Selected crystals that contain yttrium and their calculated product of resistivity and mean free path and volume per atom

Calculations with PBEsol in SIESTA provided the product of resistivity and mean free path and volume per atom of the 6 crystals that contain yttrium collected in the following table.

| crystal | structure | resistivity × mean free path (×10⁻¹⁶ Ω m²) | volume per atom (Å³) |
|---|---|---|---|
| YMg | CsCl type | 11.439 | 26.55 |
| YAs | rock salt | 56.911 | 23.91 |
| YAu | CsCl type | 11.795 | 22.00 |
| YZn | CsCl type | 9.884 | 21.64 |
| YS | rock salt | 9.694 | 20.41 |
| YCu | CsCl type | 11.143 | 19.63 |

In general, the volume per atom tends to be larger where the product of resistivity and mean free path is larger. One deviation concerns YAs and YMg. The product of resistivity and mean free path is larger for YAs, at 56.911 ×10⁻¹⁶ Ω m² against 11.439 ×10⁻¹⁶ Ω m², but the volume per atom of YAs, 23.91 Å³, is smaller than that of YMg, 26.55 Å³.